We calculate the density and mean nearest-neighbour distance of 8 crystals that contain magnesium with GAM, using VASP, and collect the values in the table below. The formula alone fixes the mean atomic mass, so this column is not a calculated result.

```
crystal	structure	density (g/cm³)	mean nearest-neighbour distance (Å)	mean atomic mass (u)
Mg6Se5S	C2/m	3.79	2.7042	47.7
Mg3SbN	Pm-3m	4.07	2.3821	41.7
MgSiP2	I-42d	2.30	2.3162	28.6
Mg3AsN	Pm-3m	3.46	2.3110	32.4
Mg3PN	Pm-3m	2.68	2.2643	23.6
BaMg2O3	Immm	4.69	2.1813	39.0
SrMg2O3	Immm	4.00	2.1473	30.7
MgSiN2	I-42d	3.12	1.8406	20.1
```

In general, the mean nearest-neighbour distance rises with the mean atomic mass, although not in every case. The tendency does not hold between BaMg2O3 and MgSiP2: the mean atomic mass is 39.0 u for BaMg2O3 and 28.6 u for MgSiP2, but the mean nearest-neighbour distance is 2.1813 Å for BaMg2O3 and 2.3162 Å for MgSiP2, so BaMg2O3 has the smaller mean nearest-neighbour distance. The largest mean nearest-neighbour distance belongs to Mg6Se5S (2.7042 Å), the smallest to MgSiN2 (1.8406 Å). Replacing one element by the next heavier one in its group raises the mean nearest-neighbour distance at each step: Mg3PN 2.2643 Å, Mg3AsN 2.3110 Å, Mg3SbN 2.3821 Å.